## Results for films that contain indium: band gap and electron affinity

Calculated values of band gap and electron affinity are reported here for 11 films that contain indium. All calculations used LDA as implemented in VASP. Structures used here come from an earlier relaxation with PBE.

| crystal | crystal structure | film | band gap (eV) | electron affinity (eV) |
|---|---|---|---|---|
| ScInS3(010) | Cm | 5.7 Å | 1.2 | 4.9 |
| InAlN2(010) | Pmc2_1 | 17.4 Å | 0.9 | 4.6 |
| InAs(11-20) | wurtzite | 8.7 Å | 0.9 | 4.4 |
| LiInTe2(110) | I-42d | 9.2 Å | 1.6 | 4.2 |
| Al2InP3(11-20) | P3m1 | 4.0 Å | 2.1 | 4.0 |
| AlIn2As3(11-20) | P3m1 | 4.3 Å | 1.6 | 3.9 |
| InP(110) | zinc blende | 4.2 Å | 1.7 | 3.9 |
| Sc3InN4(11-20) | R-3m | 8.1 Å | 0.5 | 3.6 |
| Sc4InN5(001) | I4/m | 9.1 Å | 1.1 | 3.2 |
| YScAlInN4(010) | Cm | 8.8 Å | 1.3 | 3.2 |
| Y2ScInN4(100) | I-4m2 | 9.6 Å | 1.1 | 2.9 |

Band gap and electron affinity show no consistent connection in these data. Averaged over the 5 entries that contain nitrogen, the band gap is 1.0 eV, compared with 1.5 eV for the rest. The largest band gap in the table belongs to Al2InP3(11-20) (2.1 eV), the smallest to Sc3InN4(11-20) (0.5 eV).